Here are the calculated mean nearest-neighbour distance and surface energy for 16 films that contain indium, obtained with PET-OMat-S+D3(BJ) in UPET.

```
crystal             crystal structure    film  mean nearest-neighbour distance (Å)  surface energy (J/m²)
InAlSb2(11-20)                    R3m   6.7 Å                               2.7140                   0.62
AlIn4Sb3As2(11-20)                R3m   9.0 Å                               2.6759                   0.58
GaIn5As6(010)                      Cm  13.0 Å                               2.5782                   0.66
In2AsP(11-20)                     R3m   6.4 Å                               2.5743                   0.74
In3SbP2(11-20)                   P3m1   4.4 Å                               2.5690                   0.54
GaInAs2(11-20)                    R3m   8.3 Å                               2.5058                   0.67
Al3InSb2P2(010)                    Cm  10.6 Å                               2.4463                   0.79
Ga2In3P5(100)                      C2  18.0 Å                               2.4271                   1.20
AlGa2In2P5(11-20)                 R3m   8.0 Å                               2.3977                   0.88
Al3In2AsP4(11-20)                 R3m   4.0 Å                               2.3645                   0.79
YSc3InN5(110)                    I4mm   6.9 Å                               2.2210                   1.39
AlGaIn3As3N2(010)                  Cm   7.8 Å                               2.1549                   0.69
Sc3InN4(010)                     C2/m   6.5 Å                               2.0919                   2.67
GaInN2(11-20)                     R3m   8.5 Å                               1.9690                   1.62
ScAlIn2N4(010)                     Cm   6.9 Å                               1.9635                   1.69
Al2InN3(11-20)                   P3m1   4.9 Å                               1.8750                   2.06
```

There is a tendency for the mean nearest-neighbour distance to be smaller in crystals whose surface energy is higher. An exception is Ga2In3P5(100): its surface energy is higher than that of AlGaIn3As3N2(010) (1.20 J/m² against 0.69 J/m²), yet its mean nearest-neighbour distance is larger (2.4271 Å against 2.1549 Å).

InAlSb2(11-20) and In3SbP2(11-20) do not fit the tendency either. With 0.62 J/m², the surface energy of InAlSb2(11-20) is higher than the 0.54 J/m² of In3SbP2(11-20), but the mean nearest-neighbour distance of InAlSb2(11-20) is larger, at 2.7140 Å against 2.5690 Å. Averaged over the 3 crystals that contain scandium, the surface energy is 1.92 J/m², against 0.91 J/m² for the rest.